For 11 crystals that contain niobium I calculated the formation energies with PBE, running the calculations in VASP. The results are in the table that follows. The column for mean atomic mass needs no calculation. It follows from the formula of each crystal.

| crystal | structure | mean atomic mass (u) | formation energy (eV/atom) |
|---|---|---|---|
| TaNb | P2_1/m | 136.93 | 0.00 |
| NbMn | Cmmm | 73.92 | 0.09 |
| Nb2GaCo3 | P6_3/mmc | 72.06 | −0.25 |
| NbCoSi | Pnma | 59.97 | −0.73 |
| NbRuN2 | P3m1 | 55.50 | −0.27 |
| NbFeC | Pmma | 53.59 | −0.09 |
| Ba4Zr2TiNbO12 | I4/mmm | 53.23 | −3.12 |
| Sc2TaNbN4 | P3m1 | 52.47 | −1.57 |
| Nb5N6 | P6_3/mcm | 49.87 | −1.14 |
| Ti2Nb2MoC5 | R-3m | 43.76 | −0.60 |
| ZrNbO4 | P2_12_12 | 41.35 | −2.93 |

Crystals with a higher mean atomic mass mostly have a higher formation energy as well. Ba4Zr2TiNbO12 and Ti2Nb2MoC5 go against this: with 53.23 u against 43.76 u, Ba4Zr2TiNbO12 has the higher mean atomic mass, while its formation energy (−3.12 eV/atom) is lower than that of Ti2Nb2MoC5 (−0.60 eV/atom).

Compare NbFeC with Ba4Zr2TiNbO12. With 53.59 u and 53.23 u, the two are almost alike in mean atomic mass, yet the formation energy is −0.09 eV/atom for NbFeC and −3.12 eV/atom for Ba4Zr2TiNbO12. I find the highest formation energy for NbMn, 0.09 eV/atom, and the lowest for Ba4Zr2TiNbO12, −3.12 eV/atom.